# Results for crystals that contain cadmium: density and volume per atom

The values in this table were calculated, not taken from elsewhere: density and volume per atom for 6 crystals that contain cadmium, from Stillinger-Weber runs in LAMMPS 22 Jul 2025. I took the mean atomic mass directly from the formula, as it did not come out of the calculations.

| crystal | structure | density (g/cm³) | mean atomic mass (u) | volume per atom (Å³) |
|---|---|---|---|---|
| ZnCd3S4 | Amm2 | 4.686 | 66 | 23.512 |
| Zn2Cd4Se5S | P3m1 | 5.478 | 84 | 25.447 |
| Cd3SeS2 | P31m | 5.162 | 80 | 25.755 |
| Cd8Se3S5 | P3m1 | 5.200 | 81 | 25.876 |
| Zn2CdTe3 | P6_3mc | 5.750 | 104 | 30.130 |
| Cd5HgTe6 | Cm | 6.232 | 127 | 33.935 |

Crystals with a higher density mostly had a larger volume per atom as well. This did not hold for Zn2Cd4Se5S compared with Cd3SeS2. With a higher density of 5.478 g/cm³ against 5.162 g/cm³, Zn2Cd4Se5S still had a smaller volume per atom, 25.447 Å³ against 25.755 Å³. Taking the mean atomic mass in u and dividing by the volume per atom in Å³ gives the density once the result is multiplied by 1.6605, which converts it to g/cm³.